Table of effective electron mass and band gap for crystals of two elements

We calculated the effective electron mass and band gap of 12 crystals of two elements with WC, using FLEUR. The table collects the results. All structures were first relaxed with r2SCAN. The calculations here then started from them. Mean atomic mass comes straight from the formula, not from the calculations.

| crystal | electron mass (mₑ) | mean atomic mass (u) | band gap (eV) |
|---|---|---|---|
| CaCl2 (rutile) | 0.917 | 36.99 | 5.254 |
| ZrO2 (P4_2/nmc) | 0.780 | 41.07 | 3.993 |
| BiCl3 (P6_3/m) | 0.722 | 78.83 | 2.934 |
| TiO2 (P4_2/nmc) | 0.718 | 26.62 | 2.494 |
| CsF (rock salt) | 0.410 | 75.95 | 5.380 |
| BP (wurtzite) | 0.343 | 20.89 | 0.901 |
| BP (zinc blende) | 0.310 | 20.89 | 1.155 |
| BAs (zinc blende) | 0.292 | 42.87 | 1.102 |
| PbS (P6_3/mmc) | 0.272 | 119.63 | 1.328 |
| SnO2 (P4_2/nmc) | 0.153 | 50.24 | 1.040 |
| Sn3As4 (P-43m) | 0.091 | 93.69 | 0.359 |
| InP (wurtzite) | 0.045 | 72.90 | 0.525 |

The effective electron mass ranges from 0.045 mₑ for InP up to 0.917 mₑ for CaCl2. Crystals with a larger band gap mostly have a larger effective electron mass too. PbS and BP (wurtzite) go against this. PbS has the larger band gap, 1.328 eV to 0.901 eV, while its effective electron mass of 0.272 mₑ is smaller than the 0.343 mₑ of BP (wurtzite). A further exception is CsF compared with ZrO2. By band gap, CsF comes out ahead with 5.380 eV against 3.993 eV. Its effective electron mass is nonetheless smaller, 0.410 mₑ against 0.780 mₑ.